Computed elastic constants C44, crystals of three elements

The table lists elastic constants C44 for 14 crystals of three elements, calculated with SevenNet-0 in SevenNet 0.13.0. The atomic mass column is taken from the formula and was not calculated.

```
crystal	structure	C44 (GPa)	mean atomic mass (u)
LaGaHg	P-6m2	15	136.41
HfWN	P31m	69	125.45
NiSnSb2	R3m	4	105.23
TiMoGe	R3m	43	72.15
Nb3Co12Mo	P4/mmm	76	67.62
TaCrN2	P4/mmm	24	65.24
TiNiCu2	F-43m	33	58.41
LiGa2Co	Heusler	39	51.33
MgTaO3	cubic perovskite	8	50.65
BaCuO3	P6_3/mmc	6	49.77
TiNbAl2	I-4m2	4	48.68
LiTlF4	R-3m	31	47.89
CaGeO3	cubic perovskite	121	32.14
MgMnO2	P3m1	28	27.81
```

This table shows no consistent relation between the mean atomic mass and the elastic constant C44.